This section treats 7 single layers. The table gives their band gap and ionisation energy, each computed with HSE06@PBE in GPAW. We take the crystal structures from relaxations carried out beforehand with PBE.

\begin{tabular}{lrr}
\hline
crystal & band gap (eV) & ionisation energy (eV) \\
\hline
CaH2O2 & 5.4 & 6.361 \\
CaZnH4O4 & 4.7 & 5.950 \\
AlBN2 & 4.6 & 6.288 \\
ZnSnO2 & 3.4 & 5.963 \\
InBr & 3.1 & 5.528 \\
CaSnO2 & 2.7 & 4.474 \\
SiPS3 & 2.2 & 5.846 \\
\hline
\end{tabular}

For the band gap, CaH2O2 marks the upper end of the table at 5.4 eV, and SiPS3 marks the lower end at 2.2 eV. On the whole, the band gap grows with the ionisation energy, although the trend admits exceptions. Compare AlBN2 with CaZnH4O4. The ionisation energy of AlBN2 is higher (6.288 eV against 5.950 eV), while its band gap is smaller (4.6 eV against 4.7 eV). For CaZnH4O4 the ionisation energy is 5.950 eV, for ZnSnO2 it is 5.963 eV, almost the same. The band gap, in contrast, differs clearly: 4.7 eV and 3.4 eV.